Calculations with LDA in SIESTA were carried out for 12 crystals that contain strontium. The table gives the resulting band gaps. The crystal structures were relaxed beforehand with PBEsol. The column for mean atomic mass requires no calculation of the kind described above. It is determined by the formula.

| crystal | structure | band gap (eV) | mean atomic mass (u) |
|---|---|---|---|
| SrTiNi2Bi2 | R3m | 0.00 | 112 |
| SrCd2As2 | P-3m1 | 0.16 | 92 |
| SrHfO3 | I4/mcm | 3.98 | 63 |
| BaSrFeBiO6 | F-43m | 0.00 | 59 |
| Sr2RuSnO6 | P4/mmm | 0.00 | 49 |
| Sr2MgWO6 | I4/m | 2.92 | 48 |
| Sr2TiNbO6 | P4/mmm | 0.00 | 41 |
| Sr2ZrTiO6 | Amm2 | 2.71 | 41 |
| Ba2SrCaTi4O12 | I4/mmm | 1.72 | 39 |
| Sr2NbAlO6 | P4/mmm | 0.41 | 39 |
| SrCaZrVO6 | Pmmm | 0.00 | 37 |
| SrAl2SnO6 | R32 | 0.67 | 36 |

Comparing the mean atomic mass with the band gap across the table reveals no clear pattern.